# Calculated transverse speed of sound, mean nearest-neighbour distance, maximum atomic spin moment and longitudinal speed of sound for crystals that contain nickel

The numbers below are calculated, not measured. They give transverse speed of sound, mean nearest-neighbour distance, maximum atomic spin moment and longitudinal speed of sound for 17 crystals that contain nickel, from PBEsol runs in the unnamed code.

```
crystal          structure  transverse speed of sound (km/s)  mean nearest-neighbour distance (Å)  max. spin moment of an atom (μB)  longitudinal speed of sound (km/s)
Mg4NiO5               C2/m                             5.262                                 2.08                             1.550                                 8.7
TiZn2Ni2SiO8          Imm2                             3.494                                 1.83                             1.513                                 7.3
V2CoNi2Si4            P3m1                             3.510                                 2.32                             0.537                                 7.0
AlNi3           Cu3Au type                             3.522                                 2.49                             0.252                                 6.5
FeCo8Ni3             P-31m                             3.461                                 2.45                             2.421                                 6.4
Al3FeNi4              Cmmm                             3.025                                 2.45                             2.594                                 6.2
La2MnNiO6              R-3                             2.915                                 2.01                             2.646                                 6.1
Ni7Pd                Fm-3m                             3.207                                 2.50                             0.742                                 6.0
CoNiCu                P3m1                             3.146                                 2.44                             1.631                                 6.0
Al2Ni5Pt            I4/mmm                             3.169                                 2.53                             0.307                                 5.9
Ni3Pd           Cu3Au type                             3.116                                 2.54                             0.745                                 5.9
Co2Ni5Pt            I4/mmm                             3.173                                 2.50                             1.741                                 5.8
TiNi4PbO8            F-43m                             2.391                                 1.95                             1.447                                 5.8
Sr3NiO4              Pm-3m                             3.210                                 2.47                             1.518                                 5.7
Al2NiPt5            I4/mmm                             2.563                                 2.69                             0.314                                 4.9
In2CoNi             P4/mmm                             2.362                                 2.67                             0.717                                 4.7
FeNiSb        half-Heusler                             1.843                                 2.50                             2.848                                 4.5
```

- Longitudinal speed of sound and transverse speed of sound tend to go together. Where the longitudinal speed of sound is higher, the transverse speed of sound is usually higher too.
- The trend breaks for La2MnNiO6 and Sr3NiO4. Their longitudinal speeds of sound are 6.1 km/s and 5.7 km/s, their transverse speeds of sound 2.915 km/s and 3.210 km/s. So La2MnNiO6 has the higher longitudinal speed of sound but a lower transverse speed of sound.
- Another case is Al3FeNi4 against Co2Ni5Pt. With 6.2 km/s against 5.8 km/s, Al3FeNi4 has the higher longitudinal speed of sound. Even so, its transverse speed of sound is lower: 3.025 km/s for Al3FeNi4 and 3.173 km/s for Co2Ni5Pt.
- The transverse speed of sound ranges from 1.843 km/s for FeNiSb to 5.262 km/s for Mg4NiO5.